These are my PBE results from Quantum ESPRESSO 7.5 for 6 crystals of two elements, listing the product of resistivity and mean free path, Drude plasma energy and mean nearest-neighbour distance of each.

```
crystal   structure  resistivity × mean free path (×10⁻¹⁶ Ω m²)  Drude plasma energy (eV)  mean nearest-neighbour distance (Å)
Al3Ag          Cmmm                                         7.1                      9.64                               2.8590
ScIr3    Cu3Au type                                         6.3                      6.31                               2.7874
FePd           R-3m                                         7.5                      6.37                               2.6839
WSi2         I4/mmm                                        49.0                      2.71                               2.6126
BePd      CsCl type                                         7.8                      7.06                               2.4512
MoC         WC type                                        16.7                      4.14                               2.1984
```

Crystals with a larger product of resistivity and mean free path mostly have a smaller mean nearest-neighbour distance, though not in every case. One case that doesn't fit is Al3Ag compared with ScIr3. The product of resistivity and mean free path of Al3Ag is 7.1 ×10⁻¹⁶ Ω m² and that of ScIr3 is 6.3 ×10⁻¹⁶ Ω m², but the mean nearest-neighbour distance of Al3Ag (2.8590 Å) is larger than the 2.7874 Å of ScIr3. Of all the entries, Al3Ag comes out with the largest mean nearest-neighbour distance (2.8590 Å), while the smallest mean nearest-neighbour distance belongs to MoC (2.1984 Å).